Results for crystals of space group P4/mmm: degree of spin polarisation near the Fermi level and density of states near the Fermi level

We calculate degree of spin polarisation near the Fermi level and density of states near the Fermi level for 13 crystals of space group P4/mmm with LDA, using Quantum ESPRESSO, and list them below. The formula alone fixes the mean atomic mass, so no calculation enters that column.

| crystal | degree of spin polarisation (%) | DOS within 0.2 eV of the Fermi level (states/eV per atom) | mean atomic mass (u) |
|---|---|---|---|
| MnIr | 2.0 | 1.109 | 124 |
| In2CoNi | 2.8 | 0.615 | 87 |
| ScMn2CrN | 3.4 | 1.066 | 44 |
| Mn2CrAlN | 6.3 | 0.962 | 41 |
| NaMn6ZnN2 | 14.7 | 0.938 | 45 |
| Mn6ZnAgN2 | 16.6 | 0.937 | 53 |
| Mn6ZnInN2 | 17.4 | 0.887 | 54 |
| NbAlCo6 | 24.1 | 1.230 | 59 |
| MnZn2Ni | 27.0 | 0.640 | 61 |
| MnFeCo6 | 30.6 | 1.484 | 58 |
| MnFe3 | 41.6 | 1.109 | 56 |
| SrHfFe2O6 | 56.8 | 0.528 | 47 |
| CoPd | 75.3 | 1.202 | 83 |

- Knowing the density of states near the Fermi level of a crystal here says little about its degree of spin polarisation near the Fermi level.
- The degree of spin polarisation near the Fermi level is highest for CoPd, at 75.3 %, and lowest for MnIr, at 2.0 %.
- Of the crystals listed, 3 contain iron. Their mean degree of spin polarisation near the Fermi level is 43.0 %, that of the others 19.0 %.